Calculations with r2SCAN+rVV10 in VASP 6.6.1 were carried out for 12 crystals of space group Cc that contain oxygen. The table lists the resulting band gaps. All calculations used structures previously relaxed at the PBE level. The mean atomic mass was not a result of the calculations. It followed from the chemical formula.

```
crystal,mean atomic mass (u),band gap (eV)
Mg2VInO6,31.0,2.4
Mg2VAlO6,22.3,3.3
GeSnO4,42.6,3.1
YMg2PO6,26.4,4.2
SiGeN2O,28.9,4.1
Mg2ScVO6,24.1,2.5
AlInO3,38.0,2.7
SnCO4,32.5,2.2
YAlO3,32.8,4.1
AlGaO3,28.9,3.6
YMg2NbO6,32.6,3.8
SnSiO4,35.1,3.4
```

The band gap was largest for YMg2PO6 (4.2 eV) and smallest for SnCO4 (2.2 eV). Sorting the entries by mean atomic mass did not bring any order into the band gap.

A pair with almost equal mean atomic mass but distinct band gap was SnCO4 and YAlO3: 32.5 u and 32.8 u, against 2.2 eV and 4.1 eV. The mean band gap was 4.0 eV among the 3 crystals that contain yttrium and 3.0 eV among the rest.